For 8 films that contain silicon, the table gives the ionisation energy and electron affinity as calculated with HSE06 in the unnamed code. The crystal structures had been relaxed with r2SCAN beforehand.

```
crystal           crystal structure              film  ionisation energy (eV)  electron affinity (eV)
Zr2TaSiC4(11-20)               P3m1             6.8 Å                   3.507                     3.1
BaSi2(001)                   P4_332            15.0 Å                   3.024                     3.0
CuSiAsS(11-20)                  R3m             3.8 Å                   5.827                     3.8
Si2GeSn(11-20)                  R3m  10.3 Å, H-capped                   4.836                     3.2
MgGa2SiN4(100)                I-42m             9.1 Å                   6.586                     5.6
ThHfSi2O8(100)                I-4m2             6.9 Å                   8.098                     2.5
Si5C3(11-20)                   P3m1             6.3 Å                   4.803                     4.6
Si6GeC(11-20)                   R3m             3.7 Å                   5.387                     4.3
```

- Highest value of electron affinity: MgGa2SiN4(100), 5.6 eV. Lowest value: ThHfSi2O8(100), 2.5 eV.
- The electron affinity does not follow the ionisation energy in any evident way in this table.
- The ionisation energy is almost equal for Si2GeSn(11-20) and Si5C3(11-20), at 4.836 eV and 4.803 eV. Their electron affinity differs clearly: 3.2 eV against 4.6 eV.